Elastic constant C13, transverse speed of sound and Young's modulus in crystals of space group P4/mmm from calculations

For 13 crystals of space group P4/mmm, the elastic constant C13, transverse speed of sound and Young's modulus were calculated with PBE. The calculations were done in the unnamed plane-wave code. The table shows the results. Not every crystal here has been made. Some exist only on paper. The calculations do not tell us which ones can be made.

| crystal | C13 (GPa) | transverse speed of sound (km/s) | Young's modulus (GPa) |
|---|---|---|---|
| CaMgHf2P4 | 36 | 3.21 | 149.73 |
| Ba2SrHf3O9 | 76 | 3.52 | 241.81 |
| KLaSn2O6 | 84 | 3.67 | 207.38 |
| BaSnSO2 | 29 | 3.14 | 139.67 |
| CsRbBr2 | 5 | 1.28 | 16.64 |
| CuSnPF | 35 | 2.51 | 87.28 |
| NaBi | 13 | 1.50 | 38.23 |
| K2OsMoO6 | 79 | 4.19 | 277.24 |
| NaLiSc2Te4 | 21 | 2.27 | 64.08 |
| TiAu2MoO6 | 121 | 2.35 | 131.96 |
| La2TlCdAg4 | 53 | 1.11 | 30.76 |
| La2YAl3O9 | 122 | 4.62 | 317.80 |
| CaSn2PbO6 | 82 | 3.38 | 203.98 |

The elastic constant C13 and the Young's modulus seem to rise together. There may be exceptions to this. Comparing TiAu2MoO6 and Ba2SrHf3O9 shows an exception. The elastic constant C13 is higher for TiAu2MoO6 (121 GPa) than for Ba2SrHf3O9 (76 GPa). The Young's modulus, however, is lower for TiAu2MoO6 (131.96 GPa) than for Ba2SrHf3O9 (241.81 GPa). Of the crystals in the table, 7 contain oxygen. Their mean elastic constant C13 is 85 GPa. The mean elastic constant C13 of all others is 27 GPa. The elastic constant C13 ranges from 5 GPa for CsRbBr2 to 122 GPa for La2YAl3O9. A similar elastic constant C13 does not mean a similar Young's modulus. TiAu2MoO6 and La2YAl3O9 show this with an elastic constant C13 of 121 GPa and 122 GPa, but a Young's modulus of 131.96 GPa and 317.80 GPa.